### Computed values for point defects in crystals that contain hydrogen: maximum atomic spin moment, defect formation energy and gap between filled and empty levels

This table covers 17 point defects in crystals that contain hydrogen. For each, the maximum atomic spin moment, defect formation energy and gap between filled and empty levels were computed with PBEsol. The unnamed code was used.

```
crystal,crystal structure,defect,max. spin moment of an atom (μB),defect formation energy (eV),gap between filled and empty levels (eV)
LiH,rock salt,"H vacancy, cell of 53 atoms",0.01,0.57,0.512
CsRb3H4,Pm-3m,"H interstitial, cell of 33 atoms",0.02,0.98,0.045
Ca2AsH,P4/mmm,"H vacancy, cell of 31 atoms",0.03,1.36,0.000
PH4F,P6_3mc,"H vacancy (next to 1 P), cell of 35 atoms",0.10,1.68,1.687
LiH2N,I-4,"H vacancy (site 1 of 2), cell of 63 atoms",0.21,2.61,0.552
ZnH2O2,–,"H vacancy, sheet, cell of 34 atoms",0.35,2.77,0.000
LiH3C3N3ClO3,R3m,"H vacancy, cell of 27 atoms",0.43,3.07,0.692
CdHClO,P6_3mc,"H vacancy, cell of 31 atoms",0.73,3.23,0.143
ZnH4SeN2,P2_1,"N-on-Se antisite, cell of 32 atoms",0.58,3.49,0.026
LiHS,Ama2,"Li vacancy, cell of 47 atoms",0.08,3.68,0.653
MnNiHO3,Cmc2_1,"Mn vacancy, cell of 23 atoms",2.43,3.74,0.019
NaHO,P2_1/m,"Na vacancy, cell of 23 atoms",0.06,3.89,0.000
MnHO2,P2_1/c,"O vacancy (4-fold site), cell of 31 atoms",3.43,4.04,0.408
Na2H6SeSO10,P1,"Na vacancy (site 1 of 2), cell of 39 atoms",0.12,5.79,0.000
Rb3KH2F2,I4/mmm,"F vacancy, cell of 31 atoms",0.02,6.00,0.550
LaH2F,P6/mmm,"F vacancy, cell of 31 atoms",0.05,6.41,0.420
Al2H2SO3,–,"Al vacancy (4-fold site), sheet, cell of 31 atoms",0.07,6.45,0.161
```

A close pair in gap between filled and empty levels is formed by the H vacancy in LiH2N and the F vacancy in Rb3KH2F2, with 0.552 eV and 0.550 eV. In defect formation energy they are clearly apart: 2.61 eV and 6.00 eV. For these crystals, the defect formation energy cannot be told from the gap between filled and empty levels. No clear relation is found. The crystals that contain fluorine number 3. A mean gap between filled and empty levels of 0.886 eV is found for them, against 0.229 eV for the rest.